Calculated defect formation energy and density of states near the Fermi level for point defects in crystals that contain indium

The table below lists the defect formation energy and density of states near the Fermi level of 13 point defects in crystals that contain indium, calculated with r2SCAN in VASP.

```
crystal   crystal structure                                                       defect  defect formation energy (eV)  DOS within 0.4 eV of the Fermi level (states/eV per atom)
La2MgIn9              P-3m1                            La interstitial, cell of 37 atoms                         −1.92                                                      0.480
InC               rock salt                                  C vacancy, cell of 31 atoms                         −0.73                                                      0.486
RbIn2Au4             I4/mcm                          In-on-Au antisite, cell of 28 atoms                          0.05                                                      0.343
ScInTe2                 R3m                                 In vacancy, cell of 27 atoms                          0.17                                                      0.153
InAg6Sn              P4/mmm                   Ag vacancy (site 1 of 2), cell of 31 atoms                          0.50                                                      0.327
Li2InAg               F-43m  Ag-on-Li antisite (next to 4 Ag and 4 Li), cell of 32 atoms                          0.51                                                      0.318
Ga2InAu2           P6_3/mmc                          Au-on-Ga antisite, cell of 30 atoms                          0.60                                                      0.320
LiIn              CsCl type                          Li-on-In antisite, cell of 32 atoms                          0.84                                                      0.294
GaIn2Te3              P-3m1                          Te-on-In antisite, cell of 24 atoms                          1.27                                                      0.419
In2Ir          antifluorite                            In interstitial, cell of 25 atoms                          1.47                                                      0.391
InBP2                  P3m1              B-on-P antisite (3-fold site), cell of 36 atoms                          2.00                                                      0.130
In5As4N                 R3m                   As vacancy (site 3 of 4), cell of 29 atoms                          2.33                                                      0.119
GaIn2Sb3               P3m1         Sb vacancy (next to 1 Ga and 3 In), cell of 23 atoms                          2.41                                                      0.117
```

- In most cases, a crystal with a higher defect formation energy has a lower density of states near the Fermi level, though this should be read as a tendency rather than a strict rule.
- Looking closely, the In interstitial in In2Ir and the In vacancy in ScInTe2 do not fit the pattern. The defect formation energy is 1.47 eV for the In interstitial in In2Ir and 0.17 eV for the In vacancy in ScInTe2, while the density of states near the Fermi level is 0.391 states/eV per atom for the In interstitial in In2Ir and 0.153 states/eV per atom for the In vacancy in ScInTe2, so the density of states near the Fermi level of the In interstitial in In2Ir is higher.
- The density of states near the Fermi level ranges from 0.117 states/eV per atom for the Sb vacancy in GaIn2Sb3 up to 0.486 states/eV per atom for the C vacancy in InC.

The defects considered here are neutral, and their energies refer to atoms exchanged with the pure elements.